Computed maximum zone-centre phonon frequency without LO shift, mean nearest-neighbour distance and minimum optical phonon frequency for crystals that contain selenium

PBEsol calculations performed in the unnamed code provide the maximum zone-centre phonon frequency without LO shift, mean nearest-neighbour distance and minimum optical phonon frequency of the 9 crystals that contain selenium collected here.

| crystal | max. phonon at Γ, no LO shift (cm⁻¹) | mean nearest-neighbour distance (Å) | min. optical phonon at Γ (cm⁻¹) |
|---|---|---|---|
| CaLa2Se4 (I-42d) | 184.1 | 2.98 | 82 |
| GeSb2Se4 (I-4m2) | 139.0 | 2.79 | -108 |
| Na2LiCuSe2 (P-6m2) | 458.4 | 2.63 | 63 |
| ZrHf3Se8 (P2/m) | 257.3 | 2.62 | 47 |
| ZnCd3Se2S2 (Cmm2) | 278.8 | 2.44 | 46 |
| IrSe2 (rutile) | 284.9 | 2.44 | -98 |
| Zn3Hg3Se2S4 (P3m1) | 323.6 | 2.42 | 20 |
| Li2ZnSiSe2S2 (C2) | 507.9 | 2.26 | 82 |
| FeSeO4 (Cmcm) | 742.1 | 1.78 | -41 |

A larger mean nearest-neighbour distance is, for most entries, accompanied by a lower maximum zone-centre phonon frequency without LO shift. This does not apply to every pair. Na2LiCuSe2 has a larger mean nearest-neighbour distance than ZnCd3Se2S2 (2.63 Å and 2.44 Å) and nevertheless a higher maximum zone-centre phonon frequency without LO shift (458.4 cm⁻¹ and 278.8 cm⁻¹). The mean nearest-neighbour distance ranges from 1.78 Å for FeSeO4 to 2.98 Å for CaLa2Se4. Imaginary phonon frequencies are listed in the table as negative values. Any such value shows that the structure, in this form, is not stable.